## Minimum direct gap and volume per atom of crystals of space group Pmm2 that contain phosphorus

For 10 crystals of space group Pmm2 that contain phosphorus, minimum direct gap and volume per atom were computed at the PBEsol level with GPAW 26.7.0, as listed below.

```
crystal      minimum direct gap (eV)  volume per atom (Å³)
Al4Sb3P                         0.59                  26.7
Al4Sb2AsP                       0.60                  25.2
Al8SbAs6P                       0.90                  23.3
ZnHgPI                          1.17                  28.1
ScAlAsP                         1.25                  24.1
Al3InAs2P2                      1.27                  22.8
Al5InAs4P2                      1.28                  22.9
Al8As7P                         1.31                  22.6
Al8AsP7                         1.36                  20.8
Al3Ga3As2P4                     1.43                  21.4
```

The volume per atom ranges from 20.8 Å³ for Al8AsP7 to 28.1 Å³ for ZnHgPI. The volume per atom and the minimum direct gap tend to move in opposite directions across the table. Compare ZnHgPI with Al4Sb2AsP: volume per atom 28.1 Å³ and 25.2 Å³, minimum direct gap 1.17 eV and 0.60 eV. Here the larger volume per atom comes with the larger minimum direct gap.

Not all of these crystals need be possible to make. Calculations like these cannot tell, and some of the crystals exist only on paper.